I used VASP with rev-vdW-DF2 to calculate the lattice parameter a and net spin moment per atom of 6 crystals of space group P-4m2 that contain selenium. The table collects the results. The column with the mean atomic mass is taken from the formula, not from the calculations.

```
crystal      a (Å)  mean atomic mass (u)  net moment per atom (μB)
MnFeSe2      3.541                 67.18                      0.76
CrFeSe2      3.583                 66.45                      0.64
Zn3CrTl2Se4  4.117                 97.28                      0.41
FeNiSe2      3.638                 68.12                      0.36
CrTl2Fe3Se4  3.759                 94.42                      0.30
CrTl2Ni3Se4  3.849                 95.27                      0.23
```

No crystal here has a net spin moment per atom above that of MnFeSe2 (0.76 μB) or below that of CrTl2Ni3Se4 (0.23 μB). As a rule, the net spin moment per atom falls as the lattice parameter a rises in this table, though not in every case. One deviation concerns Zn3CrTl2Se4 and CrTl2Fe3Se4: with 4.117 Å against 3.759 Å, Zn3CrTl2Se4 has the larger lattice parameter a, yet its net spin moment per atom, 0.41 μB, is larger than the 0.30 μB of CrTl2Fe3Se4. Whether all of these crystals can actually be made is not settled by calculations like these, and some exist only on paper.